Here we have 7 point defects in crystals that contain nitrogen. For each one, the maximum gap near the Fermi level, maximum shift of a host atom and outward shift of the neighbours were calculated with PBE in VASP 6.6.1.

```
crystal     crystal structure                                               defect  max. gap near the Fermi level (eV)  max. shift of a host atom (Å)  mean outward shift of neighbours (Å)
Hf3Ge3N8                 Imm2    Ge-on-Hf antisite (4-fold site), cell of 28 atoms                                 0.4                           0.11                                 -0.08
Sc3InN4                I4/mmm                         In vacancy, cell of 31 atoms                                 0.6                           0.07                                  0.07
Sc3Al4GaN8               R-3m  N vacancy (next to 3 Al and 3 Sc), cell of 31 atoms                                 0.8                           0.07                                  0.05
Sc6InN7                  Immm           Sc vacancy (site 3 of 3), cell of 27 atoms                                 1.0                           0.16                                  0.15
Si3Ge3N8                 R-3m    Ge-on-Si antisite (4-fold site), cell of 28 atoms                                 1.8                           0.08                                  0.07
InAlN2                 Pmc2_1            N vacancy (site 1 of 2), cell of 31 atoms                                 1.9                           0.25                                  0.02
Al2GaN3                    Cm    Al-on-Ga antisite (site 1 of 2), cell of 36 atoms                                 3.3                           0.06                                 -0.05
```

For these crystals, the maximum shift of a host atom and the outward shift of the neighbours show no clear link. Take the 3 crystals that contain indium as one group. Their maximum shift of a host atom averages 0.16 Å. Everything else averages 0.08 Å.